### Fermi velocity, degree of spin polarisation near the Fermi level and net spin moment per atom in a set of crystals of three elements

In the following table I have gathered the Fermi velocity, degree of spin polarisation near the Fermi level and net spin moment per atom of 9 crystals of three elements, which were obtained from PBEsol calculations carried out in VASP. The crystal structures used here had already been relaxed with PBE before these calculations were carried out.

| crystal | structure | mean Fermi velocity (×10⁵ m/s) | degree of spin polarisation (%) | net moment per atom (μB) |
|---|---|---|---|---|
| Al2CoNi | P4/mmm | 4.6 | 15 | 0.13 |
| LiMnS2 | R-3m | 3.4 | 76 | 1.00 |
| Mn2HgSi | P4/mmm | 3.2 | 45 | 1.19 |
| CdNiSe2 | R3m | 3.1 | 25 | 0.21 |
| CoNiPt2 | Pmmm | 3.1 | 55 | 0.84 |
| TiInAs2 | P3m1 | 1.8 | 45 | 0.20 |
| LiNiO2 | R-3m | 1.6 | 100 | 0.25 |
| LiMnO2 | R3m | 1.5 | 73 | 0.99 |
| LiFeO2 | R3m | 1.4 | 14 | 1.16 |

At 1.19 μB, the net spin moment per atom of Mn2HgSi is the largest in the table, whereas Al2CoNi has the smallest net spin moment per atom, with 0.13 μB. For these crystals, the Fermi velocity and the net spin moment per atom vary without any clear connection to each other. Taking only the 3 crystals that contain manganese, the mean net spin moment per atom is 1.06 μB, while for the remaining crystals it is 0.46 μB.